For 11 crystals of space group P-6m2, the table gives the elastic constant C44, elastic constant C11, shear modulus and formation energy as calculated with MACE-MPA-0+D3(BJ) in MACE 0.3.16.

```
crystal    C44 (GPa)  C11 (GPa)  shear modulus (GPa)  formation energy (eV/atom)
Y2GaInSe6       23.8         74                 11.8                     -1.1160
K2Hg2SbAs       13.4         76                 15.3                     -0.3352
Y4As2Se3        10.5         79                 14.9                     -1.3918
Y2GaInS6        31.8         90                 16.8                     -1.3706
MoTeSe          12.1        134                 26.4                     -0.4628
WMoSe4          15.7        189                 37.9                     -0.6479
Sc2CdSnO6       43.1        216                 28.1                     -2.3958
Y2GaInO6        84.9        227                 63.2                     -2.8606
ScAlAg2O4       26.1        232                 55.5                     -2.2365
B2PN            11.5        481                 49.9                      0.0564
B6PN5            3.3        721                 61.3                     -0.6340
```

Crystals with a higher elastic constant C44 tend to have a lower formation energy, though not without exception. K2Hg2SbAs and Y4As2Se3 go against this tendency: K2Hg2SbAs has the higher elastic constant C44 of the two (13.4 GPa against 10.5 GPa), yet its formation energy, -0.3352 eV/atom, is higher than that of Y4As2Se3, -1.3918 eV/atom. The comparison of B2PN with B6PN5 gives one more exception. The elastic constant C44 is higher for B2PN (11.5 GPa) than for B6PN5 (3.3 GPa), whereas B2PN's formation energy of 0.0564 eV/atom is higher than the -0.6340 eV/atom found for B6PN5. Among the crystals, 3 contain oxygen. Their elastic constants C44 average 51.4 GPa, those of the others 15.3 GPa. The elastic constant C44 ranges from 3.3 GPa for B6PN5 to 84.9 GPa for Y2GaInO6. One element changing down its group gives the series Y2GaInO6 84.9 GPa, Y2GaInS6 31.8 GPa, Y2GaInSe6 23.8 GPa, and in it the elastic constant C44 falls without interruption.